## Worked example: densities of states near the Fermi level of crystals of three elements

Here are 9 crystals of three elements together with their densities of states near the Fermi level. These values are calculated, not measured: the method is PBE, and the program is Quantum ESPRESSO. A relaxation with PBEsol provided the crystal structures for these calculations. Note the difference in kind here: the mean atomic mass comes from the formula alone, not from the calculations.

| crystal | mean atomic mass (u) | DOS within 0.2 eV of the Fermi level (states/eV per atom) |
|---|---|---|
| TiVC2 (P-4m2) | 31 | 0.5 |
| ZnGeN2 (P-6m2) | 42 | 0.2 |
| Nb3V2N5 (R-3m) | 45 | 0.6 |
| Ga2PN (P3m1) | 46 | 0.1 |
| NbMnC (I-4m2) | 53 | 0.6 |
| Cr6CoMo (P-6m2) | 58 | 1.7 |
| MnWC2 (Amm2) | 66 | 0.4 |
| CuBiO2 (P4mm) | 76 | 0.2 |
| LiCoTe2 (R-3m) | 80 | 0.5 |

Comparing mean atomic mass with density of states near the Fermi level, we find no clear relation between the two in this table. If we sort by density of states near the Fermi level, Cr6CoMo comes out on top with 1.7 states/eV per atom and Ga2PN ends up last with 0.1 states/eV per atom.